Films with (11-20) faces that contain selenium: minimum direct gap, ionisation energy and electron affinity

Each row of the table is one of 13 films with (11-20) faces that contain selenium. The columns give the minimum direct gap, ionisation energy and electron affinity from LDA calculations. VASP was used for all of them. The atomic positions and cells had already been relaxed with PBEsol.

| crystal | crystal structure | film | minimum direct gap (eV) | ionisation energy (eV) | electron affinity (eV) |
|---|---|---|---|---|---|
| Zn2SeS(11-20) | P3m1 | 3.9 Å | 2.9 | 6.345 | 3.492 |
| MgZnSe2(11-20) | P3m1 | 4.1 Å | 2.8 | 6.434 | 3.630 |
| Zn5Se2S3(11-20) | R3m | 7.7 Å | 2.3 | 6.177 | 3.911 |
| NaInSe2(11-20) | R-3m | 7.9 Å | 1.7 | 5.640 | 3.928 |
| ZnCdSe2(11-20) | R3m | 8.3 Å | 1.5 | 5.925 | 4.438 |
| GeSnSeS(11-20) | R3m | 4.0 Å | 1.4 | 5.028 | 4.005 |
| CdHgTeSe(11-20) | P3m1 | 6.7 Å | 1.2 | 5.697 | 4.496 |
| CdSnTeSe(11-20) | R3m | 8.5 Å | 1.0 | 4.717 | 4.140 |
| Ge3TeSeS(11-20) | P3m1 | 4.0 Å | 0.9 | 4.976 | 4.162 |
| Hg2SeS(11-20) | P3m1 | 8.5 Å | 0.8 | 5.745 | 4.933 |
| Pb2SeS(11-20) | P3m1 | 6.3 Å | 0.5 | 4.846 | 4.442 |
| MgGeSe3(11-20) | R3c | 13.2 Å | 0.5 | 6.109 | 5.600 |
| GeSe(11-20) | R3m | 21.5 Å | 0.4 | 4.878 | 4.481 |

Crystals with a larger minimum direct gap mostly have a smaller electron affinity. This is a tendency, not a strict rule. ZnCdSe2(11-20) and CdSnTeSe(11-20) do not fit the tendency. ZnCdSe2(11-20) has a larger minimum direct gap (1.5 eV, against 1.0 eV for CdSnTeSe(11-20)). Its electron affinity is larger all the same (4.438 eV, against 4.140 eV). The 4 crystals that contain zinc have a mean minimum direct gap of 2.4 eV. The others have a mean of 0.9 eV.